**Exercise: maximum atomic spin moment, density of states near the Fermi level and work function across films with (11-20) faces**

Consider 8 films with (11-20) faces. For each of them, maximum atomic spin moment, density of states near the Fermi level and work function were calculated with PW91, using SIESTA, and the results are collected in the table. The crystal structures used here had previously been relaxed with PBEsol.

```
crystal,crystal structure,film,max. spin moment of an atom (μB),DOS within 0.2 eV of the Fermi level (states/eV per atom),work function (eV)
InCo3Ni3Pd2(11-20),–,"8 Å, In at the surface",1.900,1.218,3.973
Co3Ni3Pd2Pt(11-20),–,"8 Å, Pt at the surface",2.053,1.218,4.456
CoNiPd(11-20),–,"8 Å, Pd at the surface",2.045,1.157,4.249
FeCo3Ni3Pd2(11-20),–,"8 Å, Fe at the surface",3.307,1.141,3.780
Fe2TeSe(11-20),P-6m2,5.8 Å,1.953,1.013,4.507
FeMo2(11-20),CdI2 type,8.7 Å,2.645,0.897,4.307
Fe2Ni2AsP(11-20),R-3m,5.6 Å,2.256,0.848,4.148
MnPdTe2(11-20),P-3m1,4.1 Å,3.770,0.655,4.598
```

The maximum atomic spin moment ranges from 1.900 μB for InCo3Ni3Pd2(11-20) up to 3.770 μB for MnPdTe2(11-20). As a rule, though not without exceptions, a larger maximum atomic spin moment goes with a lower density of states near the Fermi level in this table. Co3Ni3Pd2Pt(11-20) runs against this trend. Its maximum atomic spin moment is larger than that of Fe2TeSe(11-20) (2.053 μB against 1.953 μB), yet its density of states near the Fermi level is higher (1.218 states/eV per atom against 1.013 states/eV per atom). Likewise, compare FeCo3Ni3Pd2(11-20) with Fe2Ni2AsP(11-20). The maximum atomic spin moment of FeCo3Ni3Pd2(11-20) is larger (3.307 μB versus 2.256 μB), and still its density of states near the Fermi level of 1.141 states/eV per atom is higher than that of Fe2Ni2AsP(11-20), which is 0.848 states/eV per atom.